**Calculated density of states near the Fermi level and change in volume per atom of point defects in crystals that contain aluminium**

Collected here are the density of states near the Fermi level and change in volume per atom of 9 point defects in crystals that contain aluminium, as obtained from HSE06 calculations in the unnamed code.

```
crystal	crystal structure	defect	DOS within 0.4 eV of the Fermi level (states/eV per atom)	change in volume (%)
AlNi	CsCl type	Mn-doped, cell of 32 atoms	0.35	0.2
Al3AsN2	I-4m2	20% Se, −0.75% biaxial strain in the (001) plane	0.09	1.0
Al2Cu	I4/mcm	25% Cd	0.27	8.1
AlRu	CsCl type	Co-doped, cell of 32 atoms	0.53	-0.8
Zr2Al4C5	R-3m	N-doped, cell of 33 atoms	0.06	-1.0
Al	I4/mmm	Pb-doped, cell of 36 atoms	0.35	3.0
AlB2	P6/mmm	Ge-doped, cell of 24 atoms	0.11	2.8
TaNb3Al12	P2/m	Ge-doped, cell of 32 atoms	0.15	0.0
Al2Pd	antifluorite	12.5% Pt	0.34	0.0
```

With 0.53 states/eV per atom, Co-doped AlRu shows the highest density of states near the Fermi level of the set, whereas N-doped Zr2Al4C5, at 0.06 states/eV per atom, shows the lowest density of states near the Fermi level. Judging from these values, change in volume per atom and density of states near the Fermi level are not related in any evident manner.